# Table of crystals of space group R3 with their computed elastic constant C12 and volume per atom

What you see in the table are the elastic constant C12 and volume per atom of 15 crystals of space group R3, calculated with SevenNet-l3i5 using SevenNet 0.13.0.

```
crystal	C12 (GPa)	volume per atom (Å³)
TiAl2GaO6	180	9.61
Zr3Si3N8	103	11.91
Ni4Si3Ge	140	11.90
CoNi2SO6	96	9.70
FeRuBi2O6	120	12.78
YAlGa2O6	151	10.84
Al2GaInSe6	59	22.91
Sc2GaInS6	61	21.17
Li2TaNbS6	39	19.45
Ta3Nb3AlPt	158	17.64
MgCdGeSnO6	123	11.69
Al2Cu3S6	32	19.68
Mg5ZnSe6	37	26.50
CoNi2WO6	105	10.89
MgCuGeSnO6	145	10.91
```

The volume per atom and the elastic constant C12 mostly pull in opposite directions here. Where the volume per atom is larger, the elastic constant C12 is usually lower. Ta3Nb3AlPt and CoNi2SO6 go against the trend. Ta3Nb3AlPt has the larger volume per atom of the two (17.64 Å³ versus 9.70 Å³), but its elastic constant C12 of 158 GPa is higher than the 96 GPa we get for CoNi2SO6. TiAl2GaO6 (9.61 Å³) and CoNi2SO6 (9.70 Å³) are close in volume per atom. In elastic constant C12 they are clearly apart, at 180 GPa and 96 GPa.

It is worth remembering that some of these crystals exist only on paper, and calculations of this kind do not show which of them can be made.